A table of band gaps for crystals that contain potassium

The following table gives calculated values for the band gaps of 8 crystals that contain potassium. The calculations were carried out in Quantum ESPRESSO with BLYP. Before these calculations were made, the structures were relaxed with PBE. The column of mean atomic masses requires no calculation of this kind, since it is determined by the formula alone.

```
crystal                mean atomic mass (u)  band gap (eV)
K3Nb2BiO9 (P4mm)                       43.7           0.00
RbKLa2Sn4O12 (I4/mmm)                  53.5           1.07
KSrHfBiO6 (F-43m)                      61.0           1.30
KHf2BiO6 (Amm2)                        70.1           3.52
K2MnTe2 (Ibam)                         77.7           0.78
K4MnZnTe4 (I222)                       78.7           1.41
K2ZnTe2 (Ibam)                         79.8           2.01
K2AgBi (Cmcm)                          98.8           0.76
```

The band gap ranges from 0.00 eV for K3Nb2BiO9 to 3.52 eV for KHf2BiO6. Knowing the mean atomic mass of a crystal in this table does not allow a reliable guess at its band gap.